### Crystals of four elements: degree of spin polarisation near the Fermi level and Fermi velocity

The values below are calculated, not measured. They give the degree of spin polarisation near the Fermi level and Fermi velocity of 9 crystals of four elements, from r2SCAN runs in the unnamed plane-wave code. The atomic positions and cells had been relaxed with PBEsol before these runs. The mean atomic mass is not a calculated result. It follows from the formula.

| crystal | structure | mean atomic mass (u) | degree of spin polarisation (%) | mean Fermi velocity (×10⁵ m/s) |
|---|---|---|---|---|
| MnFePdSi | F-43m | 61 | 88 | 5.45 |
| MnFeNiPt | P4mm | 91 | 46 | 4.63 |
| MnFeNiPt | R3m | 91 | 42 | 4.61 |
| AlCoAgPt | F-43m | 97 | 30 | 7.59 |
| CoCuAgMo | F-43m | 82 | 40 | 2.85 |
| FeCoNiPt | Pmmm | 92 | 41 | 4.85 |
| TiCrCN | R3m | 31 | 49 | 3.78 |
| CoNiPtRu | P4mm | 103 | 22 | 3.34 |
| PrScZnAg | P4mm | 90 | 43 | 2.72 |

Of all crystals here, MnFePdSi has the highest degree of spin polarisation near the Fermi level. Its value is 88 %. The lowest degree of spin polarisation near the Fermi level belongs to CoNiPtRu, with 22 %. The mean atomic mass and the degree of spin polarisation near the Fermi level tend to move in opposite ways. A higher mean atomic mass usually comes with a lower degree of spin polarisation near the Fermi level. Compare MnFeNiPt (P4mm) and CoCuAgMo: mean atomic mass 91 u and 82 u, degree of spin polarisation near the Fermi level 46 % and 40 %. Here the crystal with the higher mean atomic mass has the higher degree of spin polarisation near the Fermi level, against the trend. Group the crystals that contain manganese. There are 3 of them, with a mean degree of spin polarisation near the Fermi level of 59 %. The others average 38 %.